This table contains calculated density of states near the Fermi level and mean nearest-neighbour distance for 9 crystals of space group Fd-3m. Method: PBE. Code: unnamed code.

\begin{tabular}{lrr}
\hline
crystal & DOS within 0.2 eV of the Fermi level (states/eV per atom) & mean nearest-neighbour distance (Å) \\
\hline
Rh & 2.02 & 2.67 \\
LiAl & 0.18 & 2.75 \\
NaSb & 0.58 & 3.32 \\
Pd & 1.53 & 2.73 \\
Co & 1.12 & 2.43 \\
NaTl & 0.42 & 3.33 \\
Ir & 1.78 & 2.70 \\
Ni & 2.08 & 2.43 \\
NaAu & 0.32 & 2.99 \\
\hline
\end{tabular}

Extremes of density of states near the Fermi level: maximum 2.08 states/eV per atom (Ni), minimum 0.18 states/eV per atom (LiAl). The table shows a broad inverse relation between density of states near the Fermi level and mean nearest-neighbour distance: a higher density of states near the Fermi level usually accompanies a smaller mean nearest-neighbour distance. The trend does not hold for NaSb relative to LiAl: density of states near the Fermi level 0.58 states/eV per atom against 0.18 states/eV per atom, mean nearest-neighbour distance 3.32 Å against 2.75 Å. The crystal with the higher density of states near the Fermi level thus has the larger mean nearest-neighbour distance. Comparison of Ir with Co gives a further exception. For density of states near the Fermi level, Ir gives 1.78 states/eV per atom and Co gives 1.12 states/eV per atom, so Ir has the higher density of states near the Fermi level. For mean nearest-neighbour distance, Ir gives 2.70 Å and Co gives 2.43 Å, so the mean nearest-neighbour distance of Ir is larger. For the 3 members that contain sodium, the mean density of states near the Fermi level is 0.44 states/eV per atom. For all other members it is 1.45 states/eV per atom.